### Band gaps for crystals that contain rubidium

The table below lists the band gaps of 8 crystals that contain rubidium, calculated with LDA in VASP. Before these calculations, all structures had been relaxed with r2SCAN. The column of mean atomic mass derives from the chemical formula rather than from the calculations.

| crystal | structure | mean atomic mass (u) | band gap (eV) |
|---|---|---|---|
| RbAsF6 | R-3 | 34 | 5.522 |
| RbK2Cl3 | Immm | 45 | 4.642 |
| Rb2ZrCl6 | Fm-3m | 53 | 3.436 |
| Rb2PdC2 | P-3m1 | 60 | 1.483 |
| CsRbPdBr5F | Imm2 | 83 | 0.527 |
| CsRbGe2Br6 | Pm | 84 | 2.983 |
| CsRbPdBr5Cl | Imm2 | 84 | 0.462 |
| Rb2SnBr6 | Fm-3m | 85 | 1.088 |

There is a tendency for the mean atomic mass to be lower where the band gap is larger. Compared with CsRbPdBr5F, CsRbGe2Br6 has the larger band gap (2.983 eV against 0.527 eV), but its mean atomic mass, 84 u, is higher than the 83 u of CsRbPdBr5F. The band gap ranges from 0.462 eV for CsRbPdBr5Cl to 5.522 eV for RbAsF6. A mean band gap of 0.824 eV holds for the 3 crystals that contain palladium, against 3.534 eV for all others. These results say nothing about whether each crystal can be made. Several exist only on paper.